## Crystals that contain antimony compared by densities of states near the Fermi level

The table below lists the densities of states near the Fermi level of 12 crystals that contain antimony, as calculated with PBE in FLEUR. The mean atomic mass in the table is not a result of the calculations but follows directly from the chemical formula.

| crystal | DOS within 0.2 eV of the Fermi level (states/eV per atom) | mean atomic mass (u) |
|---|---|---|
| CdSb4 (P2_1/c) | 0.087 | 119.89 |
| NbSn2SbO6 (P4/mmm) | 0.222 | 54.81 |
| Au5Sb (R32) | 0.274 | 184.44 |
| GaSbP2 (P-4m2) | 0.451 | 63.36 |
| Sb4N5 (I4/m) | 0.272 | 61.90 |
| AlNi2Sb (Pmn2_1) | 0.368 | 66.53 |
| YSb (rock salt) | 0.143 | 105.33 |
| AlSb2P3 (P-3m1) | 0.340 | 60.57 |
| ZnGaHgSb2 (P2/m) | 0.422 | 115.84 |
| MnSb (NiAs type) | 0.590 | 88.35 |
| B2SbN (P-4m2) | 0.361 | 39.35 |
| Ga2SbN (P3m1) | 0.347 | 68.80 |

Within this table, the density of states near the Fermi level and the mean atomic mass show no clear relation to each other.